# Calculated density and volume per atom of crystals of space group Imma

Listed below are the calculated density and volume per atom of 9 crystals of space group Imma. All values come from PET-MAD-S 1.6 calculations carried out in UPET.

| crystal | density (g/cm³) | volume per atom (Å³) |
|---|---|---|
| PdPt | 16.55 | 15.13 |
| ZrVW | 10.23 | 17.64 |
| Pb2C | 9.53 | 24.75 |
| Pb2TeSe | 7.94 | 32.45 |
| PtSnTe4 | 7.22 | 31.59 |
| LaZn2 | 6.78 | 22.02 |
| AlCu | 5.66 | 13.29 |
| PtSnS4 | 5.46 | 22.40 |
| CaMgS2 | 2.61 | 20.43 |

Within this table, the volume per atom and the density appear to be unrelated. Density equals the mean atomic mass over the volume per atom. If the mass is given in u and the volume in Å³, the quotient times 1.6605 is the density in g/cm³. Of all crystals listed, Pb2TeSe has the largest volume per atom (32.45 Å³), while AlCu has the smallest (13.29 Å³).